For 10 crystals that contain chlorine, the band gaps were calculated with MS2, using GPAW 26.7.0, and the results are collected in the table. Lattice and atomic positions were taken from an earlier relaxation carried out with PBE+D3(BJ). The mean atomic mass is given for reference and is obtained from the formula alone.

<table>
<tr><th>crystal</th><th>structure</th><th>band gap (eV)</th><th>mean atomic mass (u)</th></tr>
<tr><td>VAsCl</td><td>P3m1</td><td>0.0</td><td>54</td></tr>
<tr><td>CuCl</td><td>wurtzite</td><td>0.7</td><td>49</td></tr>
<tr><td>CuCl</td><td>I4_1/amd</td><td>1.3</td><td>49</td></tr>
<tr><td>KNbCl6</td><td>F-43m</td><td>2.3</td><td>43</td></tr>
<tr><td>KNbCl6</td><td>P2_1</td><td>2.5</td><td>43</td></tr>
<tr><td>TiCdCl2O2</td><td>Pmm2</td><td>2.6</td><td>44</td></tr>
<tr><td>TiZnCl2O2</td><td>Pmm2</td><td>2.6</td><td>36</td></tr>
<tr><td>SbCl3</td><td>R-3</td><td>3.6</td><td>57</td></tr>
<tr><td>CdCl2</td><td>P6_3mc</td><td>4.1</td><td>61</td></tr>
<tr><td>MgCl2</td><td>R-3m</td><td>6.4</td><td>32</td></tr>
</table>

The band gap spans from 0.0 eV for VAsCl to 6.4 eV for MgCl2. The band gap and the mean atomic mass show no clear relation in this table.